### Comparison of work function and density of states near the Fermi level across films with (001) faces

This table collects the work function and density of states near the Fermi level of 8 films with (001) faces. The values come from PBEsol calculations carried out in Quantum ESPRESSO.

\begin{tabular}{lrrrr}
\hline
crystal & crystal structure & film & work function (eV) & DOS within 0.2 eV of the Fermi level (states/eV per atom) \\
\hline
La(001) & fcc & 10.2 Å & 2.796 & 1.975 \\
W2Mo3(001) & – & 8 Å, W at the surface & 4.322 & 1.305 \\
LaSi(001) & Pnma & 9.0 Å & 3.298 & 0.947 \\
ZrTiZn(001) & – & 11 Å, Zr at the surface & 4.281 & 0.944 \\
NiS(001) & – & 14 Å, S at the surface & 5.263 & 0.794 \\
Ti2N(001) & I4\_1/amd & 11.0 Å & 3.609 & 0.605 \\
MgPb(001) & Pmma & 21.4 Å & 3.887 & 0.421 \\
HfN(001) & rock salt & 11.3 Å & 2.380 & 0.317 \\
\hline
\end{tabular}

NiS(001) shows the largest work function of the set, 5.263 eV, and HfN(001) the smallest, 2.380 eV. No clear relation between density of states near the Fermi level and work function is apparent in this table.